## Calculated outward shift of the neighbours, gap between filled and empty levels, maximum shift of a host atom and defect formation energy for sulfur vacancies

The table lists the outward shift of the neighbours, gap between filled and empty levels, maximum shift of a host atom and defect formation energy of 13 sulfur vacancies, all calculated with PBE+D3(BJ) in VASP 6.6.1.

| crystal | crystal structure | defect | mean outward shift of neighbours (Å) | gap between filled and empty levels (eV) | max. shift of a host atom (Å) | defect formation energy (eV) |
|---|---|---|---|---|---|---|
| MoS2 | P6_3/mmc | S vacancy, +0.75% biaxial strain in the (0001) plane, cell of 23 atoms | -0.02 | 0.2 | 0.04 | 1.889 |
| WTeS | P-6m2 | S vacancy, cell of 23 atoms | -0.02 | 0.0 | 0.04 | 4.035 |
| WS2 | P6_3/mmc | S vacancy, +2.4% biaxial strain in the (0001) plane, cell of 23 atoms | -0.04 | 0.2 | 0.04 | 2.387 |
| W2SeS3 | P3m1 | S vacancy (site 3 of 3), cell of 23 atoms | -0.04 | 0.2 | 0.05 | 3.607 |
| Mo2SeS3 | Pmn2_1 | S vacancy (site 1 of 3), cell of 23 atoms | -0.02 | 0.1 | 0.05 | 3.412 |
| W2Mo2SeS7 | Pm | S vacancy (site 3 of 7), cell of 23 atoms | -0.03 | 0.1 | 0.05 | 3.425 |
| WSeS | R3m | S vacancy, cell of 35 atoms | -0.03 | 0.6 | 0.10 | 3.540 |
| W5Se4S6 | Cm | S vacancy (site 5 of 6), cell of 29 atoms | -0.04 | 0.6 | 0.10 | 3.499 |
| GaInS2 | R3m | S vacancy (next to 3 Ga), cell of 27 atoms | -0.22 | 0.7 | 0.25 | 3.243 |
| ZrS2 | CdI2 type | S vacancy, −4.5% biaxial strain in the (0001) plane, cell of 26 atoms | 0.25 | 0.0 | 0.26 | 3.135 |
| ZrHfSeS3 | P3m1 | S vacancy (site 3 of 6), cell of 35 atoms | 0.28 | 0.0 | 0.30 | 3.619 |
| ZrHf3S8 | P-3m1 | S vacancy (site 1 of 4), cell of 35 atoms | 0.32 | 0.0 | 0.34 | 4.081 |
| Sn4SeS7 | Pm | S vacancy (site 4 of 7), cell of 23 atoms | 0.01 | 0.4 | 0.69 | 1.747 |

The gap between filled and empty levels and the outward shift of the neighbours largely run against each other: a larger gap between filled and empty levels usually comes with a smaller outward shift of the neighbours. Not every pair fits, however. Compared with the S vacancy in W2Mo2SeS7, the S vacancy in Sn4SeS7 has the larger gap between filled and empty levels, 0.4 eV against 0.1 eV, and still its outward shift of the neighbours of 0.01 Å is larger than the -0.03 Å of the S vacancy in W2Mo2SeS7.

We treat the defects as neutral, and their energies are taken relative to the pure elements with which atoms are exchanged.